For 9 point defects in crystals that contain carbon, the defect formation energy and maximum shift of a host atom below were calculated with MACE-MPA-0 in MACE 0.3.16.

```
crystal  crystal structure                                           defect  defect formation energy (eV)  max. shift of a host atom (Å)
Ti4CN3              P4/mmm  C-on-N antisite (site 2 of 2), cell of 32 atoms                         1.692                          0.033
TaSiC2                P3m1                 H interstitial, cell of 33 atoms                         0.291                          0.053
Si2SnC3               P3m1       Sn vacancy (site 2 of 2), cell of 35 atoms                         3.239                          0.171
C                  diamond                 O interstitial, cell of 33 atoms                         8.756                          0.444
SnC                 P6_3mc        C vacancy (site 2 of 3), cell of 35 atoms                         1.303                          0.072
Y3InC                Pm-3m               Y-on-In antisite, cell of 35 atoms                         3.345                          0.074
SiC                 P6_3mc       Si vacancy (site 3 of 3), cell of 47 atoms                         5.637                          0.208
Zr2CN                P-3m1        C vacancy (site 1 of 2), cell of 35 atoms                         1.366                          0.136
Ti4TaC4               I4/m                     Ta vacancy, cell of 35 atoms                         4.273                          0.072
```

As a tendency, the defect formation energy is higher where the maximum shift of a host atom is larger. The C vacancy in Zr2CN breaks this tendency: its maximum shift of a host atom is larger than that of the Ta vacancy in Ti4TaC4 (0.136 Å against 0.072 Å), yet its defect formation energy is lower (1.366 eV against 4.273 eV).

Another exception follows from the C vacancy in SnC and the C-on-N antisite in Ti4CN3. Although the C vacancy in SnC has a larger maximum shift of a host atom (0.072 Å, against 0.033 Å for the C-on-N antisite in Ti4CN3), its defect formation energy is lower: 1.303 eV against 1.692 eV. Of these, the O interstitial in C has the largest maximum shift of a host atom (0.444 Å) and the C-on-N antisite in Ti4CN3 the smallest maximum shift of a host atom (0.033 Å). The defects are neutral, and their energies are for atoms exchanged with the pure elements.